### A computational survey of maximum atomic spin moment and gap between filled and empty levels in point defects in crystals that contain sulfur

This table collects PBEsol results for the maximum atomic spin moment and gap between filled and empty levels of 10 point defects in crystals that contain sulfur. I performed the calculations with VASP 6.6.1.

| crystal | crystal structure | defect | max. spin moment of an atom (μB) | gap between filled and empty levels (eV) |
|---|---|---|---|---|
| Al2CdS4 | spinel | Al vacancy, cell of 27 atoms | 0.17 | 0.00 |
| GaInSeS | – | As-doped, sheet, cell of 36 atoms | 0.21 | 0.17 |
| Pb2TeS | R-3m | B-doped, cell of 28 atoms | 0.18 | 0.00 |
| BaNa2S2 | P-3m1 | As-doped, cell of 30 atoms | 0.31 | 0.00 |
| NaCrS2 | R-3m | 12.5% P | 2.86 | 0.00 |
| PtS | P4_2/mmc | Fe-doped, cell of 32 atoms | 1.97 | 0.22 |
| Al2SeS | – | 4.17% Cd, sheet | 0.09 | 0.33 |
| CrCuS2 | R3m | Pb-doped, cell of 28 atoms | 2.75 | 0.27 |
| Cr2CdS4 | spinel | 6.25% P | 2.86 | 0.00 |
| ScBiSO2 | P-6m2 | N-doped, cell of 30 atoms | 0.49 | 0.32 |

The gap between filled and empty levels does not follow the maximum atomic spin moment in any clear way here.